## Calculated Young's modulus, lattice parameter a and linear thermal expansion coefficient at 300 K for crystals of space group Pm-3m that contain phosphorus

We calculated Young's modulus, lattice parameter a and linear thermal expansion coefficient at 300 K for 14 crystals of space group Pm-3m that contain phosphorus with PET-OMAD-S in UPET 0.3.1, and the results are collected in the table below.

| crystal | Young's modulus (GPa) | a (Å) | linear thermal expansion at 300 K (×10⁻⁶/K) |
|---|---|---|---|
| Zr4PN3 | 268 | 4.76 | 9 |
| Y4P3S | 146 | 5.57 | 8 |
| Sc4AsP3 | 138 | 5.29 | 12 |
| Sc4SbP3 | 130 | 5.41 | 10 |
| Y4AsP3 | 126 | 5.64 | 13 |
| Y4As3P | 124 | 5.72 | 7 |
| Y4PS3 | 118 | 5.49 | 12 |
| Sc4Sb3P | 100 | 5.68 | 16 |
| Y4Sb3P | 97 | 6.00 | 15 |
| La4PS3 | 83 | 5.86 | 13 |
| La4P3S | 67 | 5.95 | 12 |
| La4PSe3 | 59 | 6.01 | 11 |
| La4AsP3 | 48 | 6.04 | 13 |
| La4SbP3 | 48 | 6.13 | 12 |

La4SbP3 comes out on top for lattice parameter a with 6.13 Å, while Zr4PN3 sits at the bottom with 4.76 Å. In most cases a larger lattice parameter a goes along with a lower Young's modulus. Y4P3S and Sc4SbP3 are a case where it does not hold. Y4P3S has 5.57 Å for lattice parameter a and Sc4SbP3 has 5.41 Å, yet the Young's modulus of Y4P3S is higher, at 146 GPa against 130 GPa.